**Computed values of densities of states near the Fermi level for crystals of two elements**

I used GPAW with PBE to calculate the densities of states near the Fermi level for 12 crystals of two elements. The table gives the values I obtained. Before these calculations, I had relaxed the crystal structures with rev-vdW-DF2. The mean atomic mass in the table is not a result of my calculations. It follows directly from the formula of each crystal.

| crystal | DOS within 0.2 eV of the Fermi level (states/eV per atom) | mean atomic mass (u) |
|---|---|---|
| FeCl2 (R-3m) | 0.7 | 42 |
| FeCl2 (CdI2 type) | 0.9 | 42 |
| FeS (P4/nmm) | 0.5 | 44 |
| GeS (NiAs type) | 0.1 | 52 |
| Ga4C (P-43m) | 0.3 | 58 |
| Ga4O (P-43m) | 0.6 | 59 |
| Ga4P (P-43m) | 0.4 | 62 |
| Ga4As (P-43m) | 0.4 | 71 |
| CuBr2 (CdI2 type) | 1.9 | 74 |
| GeSe2 (CdI2 type) | 0.3 | 77 |
| CoTe2 (CdI2 type) | 0.5 | 105 |
| PtTe (R-3m) | 0.5 | 161 |

I could not find any clear relation between the mean atomic mass and the density of states near the Fermi level in this table. Of all the crystals in the table, CuBr2 has the highest density of states near the Fermi level (1.9 states/eV per atom) and GeS the lowest (0.1 states/eV per atom).